# How crystals that contain indium differ in mean nearest-neighbour distance and effective hole mass

The table below lists the mean nearest-neighbour distance and effective hole mass of 12 crystals that contain indium, all calculated with PBE in SIESTA.

| crystal | mean nearest-neighbour distance (Å) | hole mass (mₑ) |
|---|---|---|
| AlIn2AsP2 (P3m1) | 2.533 | 0.13 |
| GaIn2P3 (Cc) | 2.464 | 0.16 |
| Al2GaIn5P8 (Fmm2) | 2.467 | 0.20 |
| ScInN2 (R-3m) | 2.292 | 0.43 |
| YSc2InN4 (R-3m) | 2.311 | 0.43 |
| Al2GaIn2N5 (C2) | 1.973 | 0.44 |
| ScAl2InN4 (P3m1) | 1.986 | 0.57 |
| SrLaInO4 (I4mm) | 2.200 | 0.82 |
| Cs2AlInBrCl5 (I4mm) | 2.741 | 0.98 |
| GaInO3 (R3c) | 2.011 | 1.55 |
| Zn2Al3InO8 (R-3m) | 1.972 | 1.86 |
| Li7InO4 (C2/m) | 1.876 | 2.88 |

Li7InO4 tops the list for effective hole mass with 2.88 mₑ, while AlIn2AsP2 comes last with 0.13 mₑ. Where the mean nearest-neighbour distance is larger, the effective hole mass is mostly smaller. Cs2AlInBrCl5 and ScInN2 go against this tendency. Cs2AlInBrCl5 has the larger mean nearest-neighbour distance (2.741 Å against 2.292 Å), yet its effective hole mass is larger than that of ScInN2: 0.98 mₑ compared with 0.43 mₑ.